For 9 crystals that contain sodium we calculated the minimum optical phonon frequency and mean nearest-neighbour distance with MACE-MPA-0 in MACE, and the results are in the table below.

```
crystal,min. optical phonon at Γ (cm⁻¹),mean nearest-neighbour distance (Å)
RbNaO (P4/nmm),-135.13,2.376
NaSr2AsCl2 (P-6m2),32.94,3.043
Na7Pt4Sb (R3),28.22,2.776
Na3Ag3I2O2 (P-4m2),51.07,2.506
NaHfCu3Se4 (P-43m),58.65,2.543
Na3TaNb2O9 (Amm2),55.94,2.035
NaAlGe (half-Heusler),229.59,2.766
Na3Y2ScO6 (C2/m),112.83,2.274
Na2MgGeO4 (Pmm2),-287.19,2.055
```

Sorting by minimum optical phonon frequency does not bring the mean nearest-neighbour distance into any recognisable order. Where a phonon frequency in the table is negative, read it as imaginary. It tells us the structure isn't stable in this form.